The table below lists the surface energy and mean nearest-neighbour distance of 9 films with (001) faces, all calculated with RPBE in SIESTA 5.4.2.

```
crystal       crystal structure    film  surface energy (J/m²)  mean nearest-neighbour distance (Å)
InN(001)              rock salt  11.8 Å                  0.695                                 2.37
ZnP2O6(001)                C2/c   4.7 Å                  0.713                                 1.59
LuN(001)              rock salt  11.9 Å                  1.119                                 2.35
TiNiSi2(001)               Pmmn  14.5 Å                  1.129                                 2.40
VO2(001)               P4_2/mnm   4.3 Å                  1.280                                 1.82
ZrN(001)              rock salt   9.2 Å                  1.357                                 2.23
NiSi(001)                  Pmmn   4.7 Å                  1.628                                 2.39
Ti7C2N5(001)               C2/m  13.2 Å                  2.016                                 2.06
Ti2N(001)                rutile   6.1 Å                  2.551                                 2.00
```

Knowing the mean nearest-neighbour distance of a crystal in this set tells you little about its surface energy. Of all entries, TiNiSi2(001) has the largest mean nearest-neighbour distance at 2.40 Å, and ZnP2O6(001) has the smallest mean nearest-neighbour distance at 1.59 Å. A similar mean nearest-neighbour distance does not guarantee a similar surface energy. For InN(001) the values are 2.37 Å and 0.695 J/m², for NiSi(001) they are 2.39 Å and 1.628 J/m².